**Sheets that contain selenium: effective hole mass, effective electron mass, band gap and mean nearest-neighbour distance**

The table lists the effective hole mass, effective electron mass, band gap and mean nearest-neighbour distance of 10 sheets that contain selenium. All values were calculated with r2SCAN+D3(BJ) in VASP.

```
crystal          form  hole mass (mₑ)  electron mass (mₑ)  band gap (eV)  mean nearest-neighbour distance (Å)
In4Te2SeS    2 layers           0.266                 0.2           1.09                               2.6986
Mo2TeSe2S    2 layers           1.826                 0.6           1.34                               2.4923
GeAsSe       3 layers           1.198                 0.8           2.02                               2.3913
HfSe2        4 layers           0.205                 0.4           0.86                               2.6631
HfPtSe2S2    2 layers           0.355                 0.4           0.54                               2.4707
W3SeS5       2 layers           1.035                 0.3           1.36                               2.4173
AlSe         4 layers           0.781                 0.4           1.63                               2.4486
BiSb5Te7Se2  2 layers           1.089                 0.1           0.55                               2.9583
Bi2Te2Se     2 layers           0.574                 0.1           0.83                               3.0508
Hf2Sn2Se5S3  2 layers           0.356                 0.6           1.12                               2.6076
```

In most cases, the mean nearest-neighbour distance is smaller where the effective electron mass is larger. This is a tendency, not a rule. Compare Hf2Sn2Se5S3 and W3SeS5. Hf2Sn2Se5S3 has the larger effective electron mass, 0.6 mₑ against 0.3 mₑ. But its mean nearest-neighbour distance is larger, 2.6076 Å against 2.4173 Å. Mo2TeSe2S and AlSe are another exception. Mo2TeSe2S has the larger effective electron mass (0.6 mₑ against 0.4 mₑ), but its mean nearest-neighbour distance is larger: 2.4923 Å against 2.4486 Å. 4 crystals in the table contain tellurium. Their mean effective electron mass is 0.2 mₑ, against 0.5 mₑ for the rest.